The table lists 10 films that contain antimony. For each, it gives the maximum atomic spin moment, work function and density of states near the Fermi level. All values were calculated with LDA in SIESTA 5.4.2. Before these calculations, the structures were relaxed. The method for that step was PBEsol.

```
crystal,crystal structure,film,max. spin moment of an atom (μB),work function (eV),DOS within 0.2 eV of the Fermi level (states/eV per atom)
NaMnSb(100),P4/nmm,10.8 Å,3.71,3.412,0.780
Mn2Sb(100),P4/nmm,5.8 Å,3.94,4.197,1.131
MnNiSb(110),half-Heusler,8.2 Å,3.97,4.370,0.404
Mn3BiSb2(10-10),–,"10 Å, Bi at the surface",3.33,4.419,0.786
MnSb(10-10),–,"10 Å, Sb at the surface",3.27,4.667,0.809
CrSb2(010),Pnnm,6.8 Å,3.39,4.715,0.715
Fe2Sb3As(010),–,"13 Å, As at the surface",0.96,4.764,0.667
Mn3Sb2As(10-10),–,"10 Å, As at the surface",3.27,4.799,0.758
Fe2Sb3P(010),–,"13 Å, P at the surface",0.66,4.813,0.652
Mn3Sb2P(10-10),–,"10 Å, P at the surface",3.15,4.841,0.841
```

The maximum atomic spin moment and the work function tend to move in opposite directions. A larger maximum atomic spin moment usually comes with a smaller work function. Not every pair fits. MnNiSb(110) has the larger maximum atomic spin moment, 3.97 μB compared with 3.71 μB for NaMnSb(100). Its work function, 4.370 eV, is larger than the 3.412 eV of NaMnSb(100).